## Band gaps of crystals of three elements

The table lists the band gaps of 14 crystals of three elements, calculated with TASK in GPAW. Structural relaxation was done separately, with PBEsol. Mean atomic masses come from the chemical formulas, not from the calculations.

```
crystal	structure	mean atomic mass (u)	band gap (eV)
GaAlAs2	P-4m2	62	2.01
Al3SbP2	I-4m2	44	1.81
FeSeS	P2/m	56	0.84
Li2TiO3	Immm	18	2.96
BaCO3	P6_3/mmc	39	5.45
SnPbO3	cubic perovskite	75	3.06
KZnSb	P6_3/mmc	75	1.59
BaTiO3	P4mm	47	2.61
ZnCr2O4	I4_1/amd	33	2.25
SrMg2As2	P-3m1	57	2.47
YPO4	I4_1/amd	31	7.85
VCu3S4	P-43m	46	1.34
AlBP2	P-4m2	25	1.16
Mg3CdO4	Pm-3m	31	2.87
```

In this set, the band gap is largest for YPO4 (7.85 eV) and smallest for FeSeS (0.84 eV). In this table, band gap and mean atomic mass show no clear relation. The 7 crystals that contain oxygen have a mean band gap of 3.86 eV, the others 1.60 eV.